Volume per atom, band gap and density of crystals that contain tellurium

We ran RPBE in ABINIT on 6 crystals that contain tellurium. What came out is the volume per atom, band gap and density you see in the table. Don't count the mean atomic mass as a result. It comes from the formula alone.

| crystal | structure | volume per atom (Å³) | mean atomic mass (u) | band gap (eV) | density (g/cm³) |
|---|---|---|---|---|---|
| YbTe | rock salt | 32.67 | 150 | 0.00 | 7.642 |
| BaTe | rock salt | 46.30 | 132 | 1.79 | 4.750 |
| RhTe2 | CdI2 type | 26.18 | 119 | 0.00 | 7.571 |
| Zn3CdTe2Se2 | P-4m2 | 29.10 | 90 | 0.71 | 5.147 |
| Zn3CdTe2S2 | P-4m2 | 27.01 | 78 | 0.79 | 4.825 |
| Li2Te | antifluorite | 23.98 | 47 | 2.66 | 3.266 |

The band gap and the density mostly pull in opposite directions. The crystals with the larger band gap tend to have the lower density. One thing about RPBE: it usually gives slightly larger volumes than measured. The densities are slightly low as a result.